## Data set of crystals that contain nickel: bulk modulus, shear modulus and volume per atom

The table below gives bulk modulus, shear modulus and volume per atom for 7 crystals that contain nickel, calculated with SevenNet-l3i5 using SevenNet 0.13.0.

```
crystal                 bulk modulus (GPa)  shear modulus (GPa)  volume per atom (Å³)
Co2NiRuSi8 (P2/m)                    161.5                21.40                13.453
CoNi2B3 (Amm2)                       275.5                81.74                 7.998
Ni2Cu2Ru (C2/m)                      197.9                55.70                11.743
NiIrSiGe (Pmn2_1)                    157.3                39.83                14.160
Zr2Hf2Ni7Ge6 (Fmmm)                  162.3                59.28                14.245
Al12Ni2Rh6IrRu3 (Fmm2)               201.3                61.83                13.342
Co2NiAg (I4/mmm)                     181.3                65.18                12.672
```

- As a rule, the volume per atom is smaller where the bulk modulus is higher. This is a tendency, not a strict law.
- Zr2Hf2Ni7Ge6 and Co2NiRuSi8 are an example where the tendency fails: the bulk modulus of Zr2Hf2Ni7Ge6 is higher (162.3 GPa against 161.5 GPa), and still its volume per atom, 14.245 Å³, is larger than the 13.453 Å³ found for Co2NiRuSi8.
- The bulk modulus ranges from 157.3 GPa for NiIrSiGe to 275.5 GPa for CoNi2B3.